# Crystals of space group P4mm: band gaps

The table listed the band gaps of 10 crystals of space group P4mm, calculated with HSE06@PBE in GPAW 26.7.0. Before these calculations, all structures had been relaxed using PBE. The column of mean atomic masses was obtained from the formulas, not from the calculations.

```
crystal    mean atomic mass (u)  band gap (eV)
Li2Be2GeS                  22.8            1.0
Mg2ZnGeO4                  31.3            1.4
ZrPbSe3                   107.1            1.7
KLaTaBiO6                  66.4            3.0
WSO6                       39.0            3.1
PbZrO3                     69.3            3.2
ZrSnPb2O6                  72.0            3.5
KTaSO2                     56.8            3.6
Na2TaNbO6                  41.6            3.8
KTaAlBiO6                  55.2            4.0
```

In these data, the mean atomic mass did not follow the band gap in any recognisable way. A mean band gap of 3.6 eV was found for the 4 crystals that contain tantalum, compared with 2.3 eV for the remainder.